Table of volume per atom and Debye temperature for crystals of space group Pmc2_1

Below are 11 crystals of space group Pmc2_1 with their volume per atom and Debye temperature. The values come from PET-MAD-S 1.6 calculations in UPET.

```
crystal	volume per atom (Å³)	elastic Debye temperature (K)
ZnCdTe2	31.7	176.68
Na2SrCdSb2	29.4	197.66
ZnCdSe2	25.6	222.57
Th2SiGe	24.2	250.83
HfPtSi2	16.3	305.52
In2PN	20.1	323.71
PdPtSi2	14.9	353.85
SrCaH4	13.3	475.12
Al4RuOs	13.9	494.28
Ga2PN	15.4	496.13
HfVB2	11.0	641.83
```

Where the volume per atom is larger, the Debye temperature is mostly lower. Ga2PN and SrCaH4 go against this: Ga2PN has the larger volume per atom (15.4 Å³ against 13.3 Å³), yet its Debye temperature is higher (496.13 K against 475.12 K). Of all the entries, ZnCdTe2 has the largest volume per atom, at 31.7 Å³. The smallest is that of HfVB2, at 11.0 Å³. For the 3 crystals that contain cadmium, the mean volume per atom is 28.9 Å³. The remaining crystals give 16.1 Å³.